For 13 point defects in crystals that contain copper, the outward shift of the neighbours, defect formation energy and maximum shift of a host atom were calculated with PBEsol in VASP 6.6.1 and collected in the table below.

| crystal | crystal structure | defect | mean outward shift of neighbours (Å) | defect formation energy (eV) | max. shift of a host atom (Å) |
|---|---|---|---|---|---|
| CuCrO2 | C2/m | Cu vacancy, cell of 31 atoms | 0.1 | 0.664 | 0.10 |
| KCu4S3 | P4/mmm | K vacancy, cell of 31 atoms | 0.0 | 2.385 | 0.04 |
| Al5CuWMo | P4/mmm | Mo vacancy, cell of 31 atoms | 0.0 | 2.058 | 0.15 |
| YAl8Cu4 | I4/mmm | Cu vacancy, cell of 25 atoms | 0.0 | 1.006 | 0.08 |
| Al4CuRu | R-3m | Ru-on-Cu antisite, cell of 24 atoms | 0.0 | -0.147 | 0.04 |
| MgCuPI | Pmm2 | P-on-Cu antisite, cell of 32 atoms | -0.1 | -0.251 | 0.43 |
| AlCu | P4/mmm | Cu-on-Al antisite, cell of 32 atoms | 0.0 | -0.691 | 0.09 |
| CuP2 | P2_1/c | P-on-Cu antisite, cell of 24 atoms | 0.1 | 2.163 | 0.30 |
| CaCuP | P6_3/mmc | Cu-on-P antisite, cell of 24 atoms | 0.1 | 3.190 | 0.10 |
| Al3CuAg | P3m1 | Cu-on-Ag antisite, cell of 30 atoms | -0.1 | -0.416 | 0.12 |
| InCuSn2P4 | I-4 | Sn-on-Cu antisite, cell of 32 atoms | 0.3 | 2.633 | 0.31 |
| Al8CdCu3 | Cmmm | Cd-on-Al antisite (next to 5 Al, 2 Cd and 2 Cu), cell of 24 atoms | 0.0 | 0.423 | 0.14 |
| CrCuS2 | R3m | Cu-on-S antisite (4-fold site), cell of 28 atoms | 0.1 | 4.016 | 0.18 |

The 4 crystals that contain phosphorus averaged 0.28 Å in maximum shift of a host atom, while all other crystals averaged 0.10 Å. Across these crystals, the outward shift of the neighbours and the maximum shift of a host atom varied without any clear relation to each other. Defect energies were computed for neutral defects, with atoms exchanged with the pure elements.